## Computed volume per atom and density for crystals that contain selenium

Using PBE as implemented in the unnamed code, we obtain the volume per atom and density of 16 crystals that contain selenium, shown in the table. The calculations do not produce the mean atomic mass, which follows from the chemical formula.

| crystal | structure | volume per atom (Å³) | mean atomic mass (u) | density (g/cm³) |
|---|---|---|---|---|
| W2Se | P4/mmm | 21.93 | 148.88 | 11.28 |
| Si4Se3 | I4mm | 27.13 | 49.89 | 3.05 |
| EuAgSeF | P4/nmm | 20.50 | 89.45 | 7.25 |
| Be3TeSe2 | P-4m2 | 19.08 | 52.10 | 4.53 |
| Si3Bi2TeSe2 | P-3m1 | 27.21 | 98.47 | 6.01 |
| MgSe | wurtzite | 26.93 | 51.64 | 3.18 |
| Mg7Se | I4/mmm | 22.78 | 31.14 | 2.27 |
| Zn4SeS3 | P3m1 | 21.00 | 54.58 | 4.32 |
| GaPtSe3 | cubic perovskite | 25.45 | 100.34 | 6.55 |
| MoSe | NiAs type | 16.70 | 87.46 | 8.70 |
| PbSe | R3m | 29.95 | 143.09 | 7.93 |
| Si2Se | Pnnm | 19.42 | 45.05 | 3.85 |
| Cd2Se3S | R-3m | 26.67 | 82.30 | 5.12 |
| SnSe2 | P6mm | 26.27 | 92.22 | 5.83 |
| Mg7Se | P-3m1 | 24.21 | 31.14 | 2.14 |
| NaSe3 | I4/mmm | 21.67 | 64.98 | 4.98 |

Across the table, the mean atomic mass does not follow the volume per atom in any clear way.